### Table of minimum direct gaps for crystals that contain silicon

For 11 crystals that contain silicon the minimum direct gaps were computed with HSE06@PBE, using GPAW, and the results are listed below. The atomic positions and cell shapes were taken from a prior PBEsol relaxation. The mean atomic mass in the table is not a calculated result. It follows directly from the formula.

```
crystal,structure,mean atomic mass (u),minimum direct gap (eV)
Si3CO8,P3m1,18.7,7.04
Si3GeO8,P321,23.7,6.50
Si3N4,I-43d,20.0,5.74
Mg2SiGeN4,P2_1,25.7,4.97
Si3GeO8,R-3,23.7,4.70
SiGeSn2O8,P3,38.8,4.58
Hf2SiGeO8,Pm,48.8,4.47
BaSr3Si4N8,Cm,39.0,4.13
Si15Ge,P3m1,30.9,1.57
BaSi2,Pnma,64.5,1.21
SiSn,wurtzite,73.4,0.71
```

In most cases, a crystal whose minimum direct gap is larger has a mean atomic mass that is lower. Hf2SiGeO8 goes against this. Its minimum direct gap is larger than that of Si15Ge (4.47 eV against 1.57 eV), yet its mean atomic mass is higher (48.8 u against 30.9 u).

Averaged over the 5 entries that contain oxygen, the minimum direct gap is 5.46 eV, compared with 3.06 eV for the remaining ones. The largest minimum direct gap in the table belongs to Si3CO8 (7.04 eV), and the smallest to SiSn (0.71 eV).

Calculations of this kind do not tell us whether all of these crystals can actually be made, and some of them exist only on paper.